Listed below are 7 point defects in crystals that contain phosphorus with their maximum atomic spin moment and gap between filled and empty levels, all calculated in GPAW with PBE0@PBE. The crystal structures were relaxed with PBEsol beforehand.

| crystal | crystal structure | defect | max. spin moment of an atom (μB) | gap between filled and empty levels (eV) |
|---|---|---|---|---|
| CsPH2O4 | P2_1/m | H vacancy (1-fold site), cell of 31 atoms | 0.339 | 2.956 |
| BaLi2MgAsPO8 | P3 | 16.7% Hg | 0.324 | 1.748 |
| In2PO5 | P-1 | As-doped, cell of 32 atoms | 0.247 | 1.479 |
| ZrPI | – | Zr-on-I antisite, sheet, cell of 36 atoms | 0.240 | 1.269 |
| AlPO4 | I-4 | Pb-doped, −1% biaxial strain in the (001) plane, cell of 48 atoms | 0.196 | 2.065 |
| Si2P2S | Cmc2_1 | P vacancy, cell of 29 atoms | 0.177 | 1.407 |
| AlBP2 | – | Si-doped, sheet, cell of 32 atoms | 0.120 | 1.047 |

Of the crystals listed, the H vacancy in CsPH2O4 has the largest gap between filled and empty levels, at 2.956 eV, and Si-doped AlBP2 the smallest, at 1.047 eV. In most cases, a crystal with a larger maximum atomic spin moment also has a larger gap between filled and empty levels. As-doped In2PO5 has a larger maximum atomic spin moment than Pb-doped AlPO4 (0.247 μB against 0.196 μB). Its gap between filled and empty levels, at 1.479 eV, is nevertheless smaller than the 2.065 eV of Pb-doped AlPO4.